Summary of defect formation energy, density of states near the Fermi level and maximum shift of a host atom in point defects in crystals that contain lithium

For 13 point defects in crystals that contain lithium, we calculated the defect formation energy, density of states near the Fermi level and maximum shift of a host atom with PBE, using GPAW, and collect the results here.

| crystal | crystal structure | defect | defect formation energy (eV) | DOS within 0.4 eV of the Fermi level (states/eV per atom) | max. shift of a host atom (Å) |
|---|---|---|---|---|---|
| Li2CdSiGe2 | R3m | Ge-on-Si antisite, cell of 24 atoms | -0.3 | 0.23 | 0.13 |
| LiGa3 | R-3m | Ga-on-Li antisite, −1.6% biaxial strain in the (111) plane, cell of 36 atoms | 0.2 | 0.34 | 0.06 |
| Li2ZnSi3 | P3m1 | Li-on-Si antisite (next to 3 Li and 4 Si), cell of 24 atoms | 0.3 | 0.23 | 0.55 |
| Li | bcc | Li interstitial, cell of 33 atoms | 0.6 | 0.47 | 1.21 |
| LiAl2Ir | Heusler | Li vacancy, cell of 31 atoms | 0.6 | 0.39 | 0.10 |
| LiScSn | half-Heusler | Sc vacancy, cell of 23 atoms | 0.6 | 0.40 | 0.86 |
| Li2InPd | F-43m | Li vacancy (next to 4 In and 4 Li), cell of 31 atoms | 0.7 | 0.40 | 0.16 |
| LiGeB4 | Pmmm | B vacancy (site 2 of 2), cell of 23 atoms | 0.8 | 0.22 | 0.26 |
| Li3In | I4/mmm | Li vacancy (site 2 of 2), cell of 31 atoms | 0.9 | 0.41 | 0.07 |
| Li4Fe3MoP4 | Amm2 | Li vacancy (next to 4 Fe and 5 P), cell of 23 atoms | 1.6 | 0.54 | 0.05 |
| BaLi2Si | Pmmn | Ba interstitial, cell of 33 atoms | 2.2 | 0.31 | 1.56 |
| LiBe2 | cubic Laves | Li vacancy, cell of 47 atoms | 2.2 | 0.27 | 0.03 |
| LiYGa4 | P-6m2 | Y vacancy, cell of 35 atoms | 2.6 | 0.22 | 0.25 |

Taken as a group, the 3 crystals that contain silicon have a mean density of states near the Fermi level of 0.26 states/eV per atom, while the others have one of 0.37 states/eV per atom. No clear link between density of states near the Fermi level and maximum shift of a host atom appears in these data.

For the defect energies, atoms are exchanged with the pure elements, and every defect is neutral.